The table below lists the band gaps of 6 crystals that contain arsenic, calculated with r2SCAN in GPAW 26.7.0. The relaxation of the structures was done separately, with r2SCAN+rVV10, before these calculations. I added the mean atomic mass for comparison. It comes from the formula, not from the calculations.

```
crystal  structure  band gap (eV)  mean atomic mass (u)
GaBAsN        P3m1            0.0                 42.37
Ga6AsN5        R32            0.5                 46.94
B6AsN5         R32            1.9                 17.48
InBAsN        P3m1            0.0                 53.64
AlBAsN        P3m1            0.0                 31.68
Al6AsN5        R32            1.1                 25.57
```

- In the series B6AsN5 1.9 eV, Al6AsN5 1.1 eV, Ga6AsN5 0.5 eV, only one element changes, moving down a group of the periodic table, and the band gap falls at every step.
- Looking down the columns, the crystals with the higher mean atomic mass usually have the smaller band gap.
- This does not hold for Ga6AsN5 and AlBAsN. Although Ga6AsN5 has a higher mean atomic mass, 46.94 u against 31.68 u, its band gap of 0.5 eV is larger than the 0.0 eV of AlBAsN.